The table below lists the density, transverse speed of sound, Young's modulus and bulk modulus of 8 crystals that contain tungsten, all calculated with PET-OMAD-S in UPET 0.3.1.

| crystal | structure | density (g/cm³) | transverse speed of sound (km/s) | Young's modulus (GPa) | bulk modulus (GPa) |
|---|---|---|---|---|---|
| Sc3Ga3WO12 | R3 | 5.84 | 2.815 | 125.3 | 143.70 |
| Ag3Ir3W4Mo2 | Pm | 16.70 | 2.538 | 284.7 | 267.85 |
| WSn2 | P6_222 | 12.20 | 2.375 | 178.4 | 146.31 |
| NbW2Si4Ge2 | C2/m | 9.33 | 3.885 | 337.3 | 186.36 |
| Nb2WMoSi8 | Cmm2 | 6.89 | 4.389 | 320.2 | 181.65 |
| TaNbW2C2N2 | Pm | 13.72 | 3.994 | 539.7 | 337.02 |
| W2Ge | I4/mmm | 16.09 | 2.272 | 224.5 | 252.60 |
| NiW2B2 | Immm | 14.62 | 3.628 | 479.6 | 314.95 |

Crystals with a higher bulk modulus mostly have a higher Young's modulus as well, though not in every case. This does not hold for Ag3Ir3W4Mo2 and NbW2Si4Ge2, though: the bulk modulus of Ag3Ir3W4Mo2 is higher (267.85 GPa compared with 186.36 GPa), yet its Young's modulus is lower than that of NbW2Si4Ge2 (284.7 GPa compared with 337.3 GPa).